Results for crystals that contain iodine: Young's modulus, linear thermal expansion coefficient at 300 K and volume per atom

The table below lists the Young's modulus, linear thermal expansion coefficient at 300 K and volume per atom of 10 crystals that contain iodine, calculated with PET-OMAD-S in UPET.

| crystal | Young's modulus (GPa) | linear thermal expansion at 300 K (×10⁻⁶/K) | volume per atom (Å³) |
|---|---|---|---|
| Ag2HgI4 (P-42m) | 13 | 11.4 | 36.480 |
| K2IBr (P4/mmm) | 17 | 42.6 | 39.339 |
| CaI2 (Pnnm) | 19 | 21.2 | 39.659 |
| KNa3I4 (Pm-3m) | 19 | 42.2 | 35.867 |
| NaI (rock salt) | 22 | 44.4 | 32.913 |
| Na4IBr3 (Pm-3m) | 28 | 41.5 | 27.979 |
| Na4ICl3 (Pm-3m) | 32 | 45.6 | 25.292 |
| Cu4IBr3 (P-43m) | 35 | 12.8 | 22.932 |
| CuI (wurtzite) | 42 | 13.2 | 26.421 |
| Sr2PI (R-3m) | 45 | 21.7 | 33.271 |

- If the crystals are compared in pairs, the one with the larger volume per atom usually has the lower Young's modulus.
- The trend does not hold everywhere. Compare Sr2PI and Na4ICl3, with a volume per atom of 33.271 Å³ and 25.292 Å³ respectively. Although Sr2PI has the larger volume per atom, its Young's modulus of 45 GPa is higher than the 32 GPa found for Na4ICl3.
- The same is true of CaI2 and Ag2HgI4. With a volume per atom of 39.659 Å³, CaI2 sits above Ag2HgI4 at 36.480 Å³, yet the Young's modulus of CaI2 (19 GPa) is higher than that of Ag2HgI4 (13 GPa).
- With a volume per atom of 32.913 Å³, NaI is very close to Sr2PI (33.271 Å³), but the Young's modulus differs markedly between the two (22 GPa against 45 GPa).
- At the top of the range for Young's modulus is Sr2PI, with 45 GPa. At the bottom is Ag2HgI4, with 13 GPa.